This table gathers the effective electron mass, lattice parameter a and effective hole mass of 6 crystals of space group Pmn2_1, all computed at the rev-vdW-DF2 level with Quantum ESPRESSO.

| crystal | electron mass (mₑ) | a (Å) | hole mass (mₑ) |
|---|---|---|---|
| Sn2AsBr | 0.22 | 4.180 | 0.3 |
| Sn2SeS | 0.17 | 4.115 | 0.2 |
| Ge2PBr | 0.37 | 3.768 | 0.4 |
| Ge2NCl | 0.41 | 3.362 | 0.8 |
| SnO | 0.35 | 3.359 | 0.9 |
| GeO | 0.43 | 3.000 | 0.5 |

The spread in lattice parameter a is bounded by GeO, at 3.000 Å, and Sn2AsBr, at 4.180 Å. Where the lattice parameter a is larger, the effective hole mass is generally smaller. The tendency does not hold everywhere. For Sn2AsBr, the lattice parameter a is 4.180 Å, above the 4.115 Å of Sn2SeS, but the effective hole mass of Sn2AsBr, 0.3 mₑ, is larger than that of Sn2SeS, 0.2 mₑ.